Calculated density of states near the Fermi level, defect formation energy and outward shift of the neighbours are given for 9 point defects in crystals that contain aluminium, using PBEsol as implemented in VASP 6.6.1.

```json
[
  {"crystal": "AlIn2P3", "crystal structure": "P-3m1", "defect": "In-on-P antisite (next to 6 In), cell of 24 atoms", "DOS within 0.4 eV of the Fermi level (states/eV per atom)": 0.332, "defect formation energy (eV)": 0.6, "mean outward shift of neighbours (Å)": 0.18},
  {"crystal": "Al6Cu2Ru", "crystal structure": "P-3m1", "defect": "Al-on-Ru antisite, cell of 36 atoms", "DOS within 0.4 eV of the Fermi level (states/eV per atom)": 0.343, "defect formation energy (eV)": 1.1, "mean outward shift of neighbours (Å)": 0.15},
  {"crystal": "Al2CoRu", "crystal structure": "Heusler", "defect": "Al-on-Ru antisite, cell of 32 atoms", "DOS within 0.4 eV of the Fermi level (states/eV per atom)": 0.379, "defect formation energy (eV)": 1.0, "mean outward shift of neighbours (Å)": 0.09},
  {"crystal": "Zr6Al16Co7", "crystal structure": "Fm-3m", "defect": "Co vacancy (site 1 of 2), cell of 28 atoms", "DOS within 0.4 eV of the Fermi level (states/eV per atom)": 0.730, "defect formation energy (eV)": 1.8, "mean outward shift of neighbours (Å)": 0.01},
  {"crystal": "Nb6AlGa", "crystal structure": "Pm-3", "defect": "Nb vacancy, cell of 31 atoms", "DOS within 0.4 eV of the Fermi level (states/eV per atom)": 1.125, "defect formation energy (eV)": 2.1, "mean outward shift of neighbours (Å)": 0.01},
  {"crystal": "Al2Pt", "crystal structure": "antifluorite", "defect": "Pt vacancy, cell of 47 atoms", "DOS within 0.4 eV of the Fermi level (states/eV per atom)": 0.375, "defect formation energy (eV)": 0.9, "mean outward shift of neighbours (Å)": -0.01},
  {"crystal": "ZnAl4Pd", "crystal structure": "R-3m", "defect": "Pd-on-Zn antisite, cell of 24 atoms", "DOS within 0.4 eV of the Fermi level (states/eV per atom)": 0.320, "defect formation energy (eV)": -2.0, "mean outward shift of neighbours (Å)": -0.03},
  {"crystal": "AlPd6BBi", "crystal structure": "P-6", "defect": "Pd vacancy (8-fold site), cell of 26 atoms", "DOS within 0.4 eV of the Fermi level (states/eV per atom)": 0.358, "defect formation energy (eV)": 1.0, "mean outward shift of neighbours (Å)": -0.11},
  {"crystal": "Hf4Al6AgAu", "crystal structure": "C2/m", "defect": "Al vacancy (next to 2 Ag and 4 Al), cell of 35 atoms", "DOS within 0.4 eV of the Fermi level (states/eV per atom)": 0.745, "defect formation energy (eV)": 2.5, "mean outward shift of neighbours (Å)": -0.13}
]
```

Where the density of states near the Fermi level is higher, the defect formation energy is usually higher too. This does not hold for the Pt vacancy in Al2Pt and the Al-on-Ru antisite in Al6Cu2Ru: the Pt vacancy in Al2Pt has the higher density of states near the Fermi level (0.375 states/eV per atom against 0.343 states/eV per atom), but its defect formation energy is lower (0.9 eV against 1.1 eV). Across the set, defect formation energy spans -2.0 eV (the Pd-on-Zn antisite in ZnAl4Pd) to 2.5 eV (the Al vacancy in Hf4Al6AgAu). Defect energies are for neutral defects, with atoms exchanged with the pure elements.